## Calculated minimum direct gap and volume per atom for crystals that contain boron

This table holds calculated values of minimum direct gap and volume per atom for 15 crystals that contain boron. The calculations used WC and were run in GPAW. The mean atomic mass listed here is derived from the formula rather than calculated.

```
crystal    structure  minimum direct gap (eV)  mean atomic mass (u)  volume per atom (Å³)
InCu2BSe4        I-4                    0.553                  71.1                 20.24
Ga2BAsP2       I-4m2                    0.398                  47.9                 18.01
AlBP2           P3m1                    1.214                  24.9                 15.82
GaBP2          P-4m2                    0.620                  35.6                 15.74
AlB2AsP2       I-4m2                    0.576                  30.9                 15.00
B3SbAs2         Imm2                    1.325                  50.7                 14.92
B3SbP2          Imm2                    0.759                  36.0                 13.35
BSbO4            I-4                    3.177                  32.8                 13.24
InBO3           R-3c                    3.312                  34.7                 10.47
InBN2           P3m1                    0.811                  38.4                 10.37
ScBN2           P3m1                    1.980                  20.9                  9.97
ScBO3           R-3c                    4.247                  20.8                  9.93
AlBN2           P3m1                    4.965                  16.5                  8.25
AlBO3           R-3c                    5.946                  17.2                  7.99
LiBO2          I-42d                    7.374                  12.4                  7.26
```

The volume per atom spans from 7.26 Å³ for LiBO2 to 20.24 Å³ for InCu2BSe4. The minimum direct gap and the volume per atom tend to move in opposite directions. Where the minimum direct gap is larger, the volume per atom is mostly smaller. Compare AlBP2 and AlB2AsP2: the minimum direct gap is 1.214 eV for AlBP2 and 0.576 eV for AlB2AsP2, while the volume per atom is 15.82 Å³ and 15.00 Å³. Against the tendency, the volume per atom of AlBP2 is larger. The 5 crystals that contain oxygen have a mean volume per atom of 9.78 Å³, the others one of 14.17 Å³.